Band gap and volume per atom of crystals of space group Fmm2

Calculations with PBE in SIESTA 5.4.2 give the band gap and volume per atom of the 10 crystals of space group Fmm2 shown in the table.

| crystal | band gap (eV) | volume per atom (Å³) |
|---|---|---|
| ZrSi3O8 | 5.2 | 21.127 |
| Mg2Cd2Te3Se | 1.4 | 33.814 |
| Cs2Zr2Au2PN3 | 1.0 | 27.792 |
| Al3GaSb2As2 | 0.5 | 27.153 |
| Ag2AuSb3 | 0.0 | 23.093 |
| CdRh2GePb2 | 0.0 | 20.898 |
| Cu3AsP2Cl2 | 0.0 | 20.895 |
| TaWMo | 0.0 | 16.681 |
| Nb4C3N | 0.0 | 11.504 |
| Li6Zn2Ir6GeSn | 0.0 | 14.162 |

The largest volume per atom in the table belongs to Mg2Cd2Te3Se, with 33.814 Å³. The smallest belongs to Nb4C3N, with 11.504 Å³. The volume per atom and the band gap tend to rise together: where the volume per atom is larger, the band gap is usually larger too.

The trend does not hold for every pair. Cs2Zr2Au2PN3 has the larger volume per atom (27.792 Å³ against 21.127 Å³), yet its band gap is smaller than that of ZrSi3O8 (1.0 eV against 5.2 eV). The volume per atom hardly separates ZrSi3O8 (21.127 Å³) from CdRh2GePb2 (20.898 Å³). The band gap does: 5.2 eV against 0.0 eV. Calculations of this kind do not show whether all of these crystals can be made. Some of them exist only on paper.